Calculated static permittivity, electronic permittivity, maximum zone-centre phonon frequency without LO shift and minimum optical phonon frequency of crystals that contain oxygen

Using LDA+U as implemented in the unnamed plane-wave code, the static permittivity, electronic permittivity, maximum zone-centre phonon frequency without LO shift and minimum optical phonon frequency were computed for 6 crystals that contain oxygen. The table summarizes these values.

| crystal | structure | static relative permittivity | electronic relative permittivity | max. phonon at Γ, no LO shift (cm⁻¹) | min. optical phonon at Γ (cm⁻¹) |
|---|---|---|---|---|---|
| YCuO2 | P6_3/mmc | 9.6 | 4.37 | 737.0 | 34.51 |
| La2MgSiO6 | R-3 | 23.7 | 4.73 | 781.1 | 37.41 |
| La2MgGeO6 | R-3 | 25.5 | 4.76 | 732.3 | 21.18 |
| La2MgTiO6 | R-3 | 42.8 | 5.18 | 740.0 | -53.45 |
| YAgO2 | P6_3/mmc | 10.4 | 5.21 | 678.1 | 29.90 |
| YAuO2 | P6_3/mmc | 11.8 | 5.85 | 702.4 | 25.54 |

As a rule, though not without exceptions, the crystals whose electronic permittivity is higher are those whose maximum zone-centre phonon frequency without LO shift is lower. A case that does not fit is that of La2MgSiO6 and YCuO2. The electronic permittivity is 4.73 for La2MgSiO6 and 4.37 for YCuO2, and the maximum zone-centre phonon frequency without LO shift is 781.1 cm⁻¹ and 737.0 cm⁻¹, so the crystal with the higher electronic permittivity here has the higher maximum zone-centre phonon frequency without LO shift. Grouping the table shows a difference in maximum zone-centre phonon frequency without LO shift: a mean of 751.1 cm⁻¹ for the 3 crystals that contain lanthanum, and 705.8 cm⁻¹ for the rest.

By convention, the table gives imaginary phonon frequencies as negative values. When a structure has an imaginary frequency, it is not stable in that form.